In SIESTA, with WC, the density, net spin moment per atom, density of states near the Fermi level and volume per atom were calculated for 17 crystals that contain nickel, and the table reports the results.

```
crystal              density (g/cm³)  net moment per atom (μB)  DOS within 0.2 eV of the Fermi level (states/eV per atom)  volume per atom (Å³)
NiRh (R-3m)                    10.91                     0.557                                                        1.7                12.294
CoNiRu2 (P2/m)                 10.65                     0.666                                                        1.7                12.459
Co2Ni3PdRu2 (Pmm2)             10.57                     0.739                                                        1.6                11.834
NiCu2Ag (R-3m)                  9.73                     0.000                                                        0.5                12.531
NiCu (C2)                       9.40                     0.102                                                        1.1                10.800
CoNi (R-3m)                     9.38                     1.157                                                        1.1                10.417
FeNi3 (Cu3Au type)              9.06                     1.192                                                        0.7                10.633
MnFeCo3Ni3 (R-3m)               9.03                     1.433                                                        1.1                10.659
MnFeCoNi (Pmmm)                 9.00                     1.127                                                        1.4                10.539
FeNi (R-3m)                     8.78                     1.599                                                        0.8                10.833
FeNi (WC type)                  8.77                     1.595                                                        0.8                10.843
Fe2Ni (I4/mmm)                  8.58                     1.868                                                        0.8                10.996
Fe3Co2Ni (P4/mmm)               8.57                     2.076                                                        1.0                11.112
Fe2Ni (CdI2 type)               8.52                     1.911                                                        0.9                11.066
Fe3Ni2 (R-3m)                   8.49                     1.867                                                        1.1                11.140
Fe2Ni (cubic Laves)             8.41                     1.618                                                        0.8                11.217
MnNi (CsCl type)                7.91                     2.175                                                        0.8                11.923
```

In general, a larger net spin moment per atom goes with a lower density in this table. An exception is Fe3Co2Ni against Fe2Ni (cubic Laves): Fe3Co2Ni has the larger net spin moment per atom of the two (2.076 μB against 1.618 μB), yet its density of 8.57 g/cm³ is higher than that of Fe2Ni (cubic Laves) (8.41 g/cm³). The 10 crystals that contain iron have a mean net spin moment per atom of 1.629 μB, the others one of 0.771 μB.